For 10 point defects in crystals that contain oxygen, the change in volume per atom and distance to the site's neighbours were obtained from CHGNet 0.3.0+D3(BJ) calculations carried out with the chgnet package, and the results are collected in the following table.

```
crystal,crystal structure,defect,change in volume (%),mean distance to neighbours (Å)
Ba4Ta2O9,P6_3/m,"Nb-doped, cell of 30 atoms",0.17,1.91
Ca3MnO4,C2/m,"16.7% Sc, +0.5% biaxial strain in the (010) plane",-1.31,2.20
BaAl2O4,P6_322,"Zn-doped, cell of 42 atoms",1.05,1.94
AgSbO3,Fd-3m,"Zn-doped, cell of 40 atoms",-0.93,2.39
Sr2NiTeO6,I4/m,"La-doped, cell of 50 atoms",0.53,2.61
MgZn3O4,P3m1,16.7% Ag,3.72,2.21
Ga2In2GeO8,Cm,"Al-doped, cell of 26 atoms",-1.81,1.95
Zr2HfTiO8,I-42m,"V-doped, cell of 60 atoms",-0.58,2.17
PbO2,Pa-3,"N-doped, cell of 48 atoms",0.08,2.26
LaBi2IO4,P4/mmm,"Sn-doped, cell of 32 atoms",-0.60,2.18
```

The extremes of the distance to the site's neighbours in this set are La-doped Sr2NiTeO6, at 2.61 Å, and Nb-doped Ba4Ta2O9, at 1.91 Å, the former being the largest and the latter the smallest. Within this set, the distance to the site's neighbours does not follow the change in volume per atom in any recognizable way.